### Calculated electron affinity and minimum direct gap of films that contain aluminium

Calculations with TPSS, run in VASP, provide the electron affinity and minimum direct gap of the 9 films that contain aluminium below. The crystal structures come from an earlier relaxation with a different method, r2SCAN.

```
crystal	crystal structure	film	electron affinity (eV)	minimum direct gap (eV)
AlP(110)	zinc blende	17.4 Å	4.5	1.61
AlGa2SbAs2(11-20)	P3m1	10.3 Å	4.2	1.02
Al2InSb3(010)	Imm2	13.3 Å	4.1	1.28
Al4GaSb5(100)	Imm2	8.7 Å	4.0	0.83
AlGa2Sb3(100)	Imm2	8.7 Å	3.9	0.84
GaAlN2(100)	Pca2_1	13.6 Å	3.3	2.38
AlBN2(11-20)	P3m1	8.6 Å	2.2	2.93
ScAlN2(11-20)	P3m1	10.0 Å	1.8	2.33
Li5AlO4(010)	Pmmn	9.6 Å	1.4	3.39
```

At 3.39 eV, the minimum direct gap of Li5AlO4(010) is the largest in the table. The smallest minimum direct gap belongs to Al4GaSb5(100), with 0.83 eV. In most pairs of crystals, the one with the larger electron affinity has the smaller minimum direct gap. One exception involves AlP(110) and Al4GaSb5(100). The electron affinity of AlP(110) (4.5 eV) exceeds that of Al4GaSb5(100) (4.0 eV), while its minimum direct gap (1.61 eV) is larger than that of Al4GaSb5(100) (0.83 eV). Among the crystals that contain antimony, 4 in number, the minimum direct gap averages 0.99 eV. Among the rest it averages 2.53 eV.